The table below lists the Poisson's ratio, longitudinal speed of sound, lattice parameter c and mean nearest-neighbour distance of 10 crystals of space group R3c, calculated with rigid-ion Morse in LAMMPS 22 Jul 2025.

\begin{tabular}{lrrrr}
\hline
crystal & Poisson's ratio & longitudinal speed of sound (km/s) & c (Å) & mean nearest-neighbour distance (Å) \\
\hline
ZnSiO3 & 0.3257 & 7.384 & 12.9178 & 1.7715 \\
MgSiO3 & 0.3051 & 9.422 & 12.7224 & 1.8042 \\
CrFeO3 & 0.2895 & 8.488 & 13.5130 & 1.9218 \\
ScAlO3 & 0.2849 & 9.434 & 13.6192 & 1.8755 \\
ZrMnO3 & 0.2758 & 7.591 & 14.5007 & 2.0964 \\
MgTiO3 & 0.2739 & 9.265 & 13.6343 & 1.9445 \\
NiSnO3 & 0.2725 & 6.889 & 14.1956 & 2.0236 \\
MnSnO3 & 0.2703 & 6.784 & 14.1805 & 2.0511 \\
ZrZnO3 & 0.2682 & 7.279 & 14.4460 & 2.0241 \\
CoSnO3 & 0.2681 & 6.728 & 14.2200 & 2.0274 \\
\hline
\end{tabular}

Crystals with a larger mean nearest-neighbour distance mostly have a larger lattice parameter c as well. MnSnO3 and ZrZnO3 go against this: MnSnO3 has a mean nearest-neighbour distance of 2.0511 Å and ZrZnO3 one of 2.0241 Å, but the lattice parameter c is 14.1805 Å for MnSnO3 and 14.4460 Å for ZrZnO3, so that of MnSnO3 is smaller. Of all the crystals listed, ZrMnO3 comes out with the largest mean nearest-neighbour distance (2.0964 Å), while ZnSiO3 has the smallest (1.7715 Å).